Crystals that contain palladium: calculated net spin moments per atom

The net spin moments per atom of 15 crystals that contain palladium were determined by PW91 calculations in SIESTA and are presented below. The geometries used here were obtained from an earlier relaxation with PBEsol. The mean atomic mass listed in the table is derived from the composition rather than from the calculations.

```json
[
  {"crystal": "Fe2CoNi4Pd", "structure": "Pmmm", "net moment per atom (μB)": 1.291, "mean atomic mass (u)": 64.0},
  {"crystal": "CoNi6Pd", "structure": "P4/mmm", "net moment per atom (μB)": 0.744, "mean atomic mass (u)": 64.7},
  {"crystal": "Fe3Co3Ni4Pd2", "structure": "Cm", "net moment per atom (μB)": 1.379, "mean atomic mass (u)": 66.0},
  {"crystal": "MnFeNiPd", "structure": "P4mm", "net moment per atom (μB)": 1.897, "mean atomic mass (u)": 69.0},
  {"crystal": "FeCoNiPd", "structure": "Pmmm", "net moment per atom (μB)": 1.406, "mean atomic mass (u)": 70.0},
  {"crystal": "Ni3Pd", "structure": "Cmmm", "net moment per atom (μB)": 0.573, "mean atomic mass (u)": 70.6},
  {"crystal": "Co3Pd", "structure": "Pmmm", "net moment per atom (μB)": 1.389, "mean atomic mass (u)": 70.8},
  {"crystal": "Fe2Co3Pd3", "structure": "R-3m", "net moment per atom (μB)": 1.514, "mean atomic mass (u)": 76.0},
  {"crystal": "NiPd", "structure": "R-3m", "net moment per atom (μB)": 0.535, "mean atomic mass (u)": 82.6},
  {"crystal": "Mn7Pd6Pt", "structure": "P4/mmm", "net moment per atom (μB)": 2.210, "mean atomic mass (u)": 87.0},
  {"crystal": "Fe7Pd6Pt", "structure": "P4/mmm", "net moment per atom (μB)": 1.659, "mean atomic mass (u)": 87.5},
  {"crystal": "Co7Pd6Pt", "structure": "P4/mmm", "net moment per atom (μB)": 1.129, "mean atomic mass (u)": 89.0},
  {"crystal": "Co2Ni2PdPt", "structure": "P3m1", "net moment per atom (μB)": 0.932, "mean atomic mass (u)": 89.5},
  {"crystal": "Mn2PdIr", "structure": "C2/m", "net moment per atom (μB)": 0.000, "mean atomic mass (u)": 102.1},
  {"crystal": "Fe2PdPt", "structure": "Pmmm", "net moment per atom (μB)": 1.658, "mean atomic mass (u)": 103.3}
]
```

Within this table, no clear relation between the mean atomic mass and the net spin moment per atom is apparent. Although Mn2PdIr and Fe2PdPt have nearly the same mean atomic mass (102.1 u and 103.3 u), their net spin moment per atom differs clearly, at 0.000 μB and 1.658 μB.